Results for crystals of two elements: density and Debye temperature

Calculations with rev-vdW-DF2 in CP2K 2026.2 gave the density and Debye temperature listed here for 9 crystals of two elements. The mean atomic mass was derived from the formula rather than computed.

| crystal | structure | mean atomic mass (u) | density (g/cm³) | elastic Debye temperature (K) |
|---|---|---|---|---|
| ScAg | CsCl type | 76.4 | 6.385 | 268.1 |
| WO3 | P4/nmm | 58.0 | 6.919 | 518.1 |
| PtSi2 | Pnnm | 83.8 | 8.562 | 383.3 |
| ScCu | CsCl type | 54.3 | 5.316 | 362.4 |
| AlAs | zinc blende | 51.0 | 3.602 | 386.1 |
| CdS | rock salt | 72.2 | 5.742 | 301.1 |
| ZrC | rock salt | 51.6 | 6.650 | 707.2 |
| RuS2 | Pa-3 | 55.1 | 6.097 | 608.9 |
| TaW | CsCl type | 182.4 | 18.041 | 280.1 |

Of all entries, the Debye temperature was highest for ZrC (707.2 K) and lowest for ScAg (268.1 K). Where the Debye temperature was higher, the mean atomic mass was usually lower. A counterexample was WO3 compared with ScCu. Its Debye temperature of 518.1 K exceeded the 362.4 K of ScCu, but its mean atomic mass of 58.0 u was higher than the 54.3 u of ScCu.